### Mean nearest-neighbour distance, elastic constant C33 and minimum direct gap for a set of crystals that contain cadmium

Calculated with PBE in VASP, the mean nearest-neighbour distance, elastic constant C33 and minimum direct gap of 13 crystals that contain cadmium are summarized in the following table. Only the mean atomic mass is derived from the formula, not from the calculations.

| crystal | structure | mean atomic mass (u) | mean nearest-neighbour distance (Å) | C33 (GPa) | minimum direct gap (eV) |
|---|---|---|---|---|---|
| AlInCdO4 | R3m | 45 | 2.0179 | 267.24 | 1.066 |
| MgCd3O4 | P3m1 | 53 | 2.1351 | 145.61 | 0.195 |
| ZnCdGe2O6 | R3 | 42 | 1.9510 | 102.78 | 1.782 |
| Zn2Cd4TeS5 | P3m1 | 72 | 2.4882 | 93.83 | 0.260 |
| MgCd2S3 | P6_3mc | 58 | 2.5162 | 86.01 | 1.594 |
| Cd2HgS3 | P3m1 | 87 | 2.5759 | 85.81 | 0.354 |
| Mg3Zn2CdSe6 | P3m1 | 66 | 2.5467 | 84.84 | 1.215 |
| Cd2HgSeS2 | P3m1 | 95 | 2.6064 | 81.90 | 0.155 |
| MgZnCd2S4 | I-4 | 55 | 2.4299 | 73.87 | 1.760 |
| MgCd3Se4 | P3m1 | 85 | 2.6512 | 73.15 | 0.864 |
| CdHgS2 | P-4m2 | 94 | 2.5773 | 64.36 | 0.222 |
| CdPb2Te3 | P-3m1 | 152 | 3.1775 | 58.93 | 0.814 |
| Cd3Te2S | I-4m2 | 104 | 2.7354 | 49.99 | 0.476 |

AlInCdO4 shows the highest elastic constant C33 in the set, 267.24 GPa, and Cd3Te2S the lowest, 49.99 GPa. A higher elastic constant C33 mostly goes together with a smaller mean nearest-neighbour distance. One departure from this trend involves Cd2HgS3 and MgZnCd2S4: although the elastic constant C33 of Cd2HgS3 is higher (85.81 GPa versus 73.87 GPa), its mean nearest-neighbour distance, 2.5759 Å, is larger than that of MgZnCd2S4, 2.4299 Å. A mean elastic constant C33 of 171.88 GPa is found for the 3 crystals that contain oxygen, and one of 75.27 GPa for all others.